Calculated minimum optical phonon frequency, elastic constant C11 and Young's modulus for crystals of space group P3m1

The table lists minimum optical phonon frequency, elastic constant C11 and Young's modulus for 15 crystals of space group P3m1. We compute every value with PET-OMAD-S, running UPET.

| crystal | min. optical phonon at Γ (cm⁻¹) | C11 (GPa) | Young's modulus (GPa) |
|---|---|---|---|
| MgCd5Te3Se3 | 17.6 | 65.8 | 36.06 |
| In3Sb2P | 30.0 | 77.5 | 54.00 |
| Al2In2Sb3P | 33.2 | 84.5 | 64.13 |
| Zn3CdTeS3 | 34.0 | 95.4 | 64.27 |
| SrAlSnH | 109.5 | 104.8 | 70.57 |
| AlIn2AsP2 | 41.0 | 111.9 | 79.32 |
| InCuAgPd | 64.1 | 135.3 | 85.14 |
| Be5CdSe6 | 35.1 | 117.2 | 97.80 |
| SiGe11 | 39.5 | 130.2 | 106.76 |
| AlB5Sb6 | 41.7 | 152.4 | 126.02 |
| TiNb3Si2C6 | 54.1 | 298.6 | 176.00 |
| YScInN3 | 106.5 | 335.3 | 248.17 |
| Al2InB3N6 | 83.2 | 330.7 | 279.39 |
| Zr2HfC2N | 119.1 | 433.5 | 386.96 |
| Hf2TiCN2 | 107.2 | 453.4 | 410.06 |

If we scan the Young's modulus column, Hf2TiCN2 comes out on top and MgCd5Te3Se3 ends up at the bottom. When the Young's modulus goes up, the elastic constant C11 mostly goes up with it. Not every pair follows it. Be5CdSe6 has a Young's modulus of 97.80 GPa and InCuAgPd one of 85.14 GPa, but the elastic constant C11 of Be5CdSe6 is 117.2 GPa, which is lower than the 135.3 GPa of InCuAgPd. The 4 crystals that contain nitrogen have a mean Young's modulus of 331.14 GPa, and the others have one of 87.28 GPa.

These calculations do not tell us whether all of these crystals can be made, and some of them exist only on paper.